We start with 17 crystals with the wurtzite structure. Their band gaps were calculated with WC in Elk, and the table shows the results. Keep in mind that a different method, PBEsol, was used to relax the crystal structures before these calculations were done. The mean atomic mass in the table is not a calculated result. It follows directly from the chemical formula.

```
crystal  mean atomic mass (u)  band gap (eV)
SiC                     20.05          2.171
MgO                     20.15          3.375
ZnO                     40.69          0.709
GaP                     50.35          1.274
SiGe                    50.36          0.350
AgH                     54.44          0.750
InN                     64.41          0.000
AgCl                    71.66          1.062
ZnSe                    72.18          1.245
MgTe                    75.95          2.378
GeSn                    95.67          0.000
CdSe                    95.69          0.511
WC                      97.93          0.000
AuH                     98.99          0.000
WP                     107.41          0.000
HgO                    108.29          0.000
InSb                   118.29          0.000
```

Crystals with a larger band gap tend to have a lower mean atomic mass, although the trend is not strict. Not every pair follows this pattern. Compare MgTe and ZnO: MgTe has the larger band gap, 2.378 eV to 0.709 eV, and still its mean atomic mass, 75.95 u, is higher than the 40.69 u of ZnO.